Listed here are 13 point defects in crystals that contain indium with their change in volume per atom, distance to the site's neighbours and maximum gap near the Fermi level. The values were calculated with r2SCAN+rVV10, using the unnamed code.

| crystal | crystal structure | defect | change in volume (%) | mean distance to neighbours (Å) | max. gap near the Fermi level (eV) |
|---|---|---|---|---|---|
| In2O3 | R-3c | Ga-doped, cell of 30 atoms | -2.169 | 2.042 | 1.867 |
| CuInS2 | I-42d | P-doped, cell of 32 atoms | 0.067 | 2.349 | 0.378 |
| AlGaIn2O6 | R3 | Zr-doped, cell of 40 atoms | 3.919 | 2.088 | 2.724 |
| Ga2InP3 | I-4m2 | Sn-doped, cell of 30 atoms | 0.819 | 2.529 | 1.563 |
| Ga2In2Se3S | P3m1 | Si-doped, +1% biaxial strain in the (0001) plane, cell of 32 atoms | -0.382 | 2.440 | 0.514 |
| Ga2In2TeSe3 | Cm | P-doped, +1% biaxial strain in the (100) plane, cell of 32 atoms | -1.672 | 2.434 | 0.396 |
| InN | wurtzite | Ru-doped, cell of 48 atoms | -0.407 | 1.963 | 0.312 |
| InO | I4/mmm | 5.56% Pb | 2.082 | 2.277 | 0.698 |
| InS | Pnnm | Te-doped, cell of 32 atoms | 1.021 | 2.810 | 1.007 |
| InSe | P6_3/mmc | 25% Pb | -0.363 | 2.929 | 0.362 |
| NbInO4 | P2/c | Pb-doped, cell of 24 atoms | 2.502 | 2.293 | 1.651 |
| AgInTe2 | I-42d | Zn-doped, cell of 32 atoms | -1.850 | 2.641 | 0.633 |
| Ga3InAs4 | Amm2 | Sn-doped, cell of 32 atoms | 1.061 | 2.603 | 0.434 |

Sorting the crystals by maximum gap near the Fermi level leaves the distance to the site's neighbours without any clear pattern. Among the entries, 4 crystals contain oxygen. Their mean distance to the site's neighbours is 2.175 Å, while that of the others is 2.522 Å.